This table covers ionisation energy and electron affinity for 7 sheets that contain selenium. The numbers come from calculations. They were run in GPAW with RPBE. Before these calculations, the structures were relaxed. The method for that step was PBE+D3(BJ).

| crystal | form | ionisation energy (eV) | electron affinity (eV) |
|---|---|---|---|
| WSe2 | 4 layers | 4.720 | 3.67 |
| MoTeSe | 4 layers | 4.750 | 4.33 |
| WSeS | 4 layers | 5.096 | 4.23 |
| ZrHfTiSe6 | single layer | 5.199 | 5.12 |
| Bi2Se3 | 3 layers | 5.385 | 4.96 |
| HfSeS | single layer | 5.661 | 4.87 |
| SnSe2 | single layer | 5.891 | 5.05 |

A larger electron affinity mostly goes with a higher ionisation energy. The link is not strict. Not every pair fits. ZrHfTiSe6 has the larger electron affinity, 5.12 eV compared with 4.87 eV for HfSeS. Its ionisation energy, 5.199 eV, is lower than the 5.661 eV of HfSeS. Among these crystals, SnSe2 has the highest ionisation energy. WSe2 has the lowest one.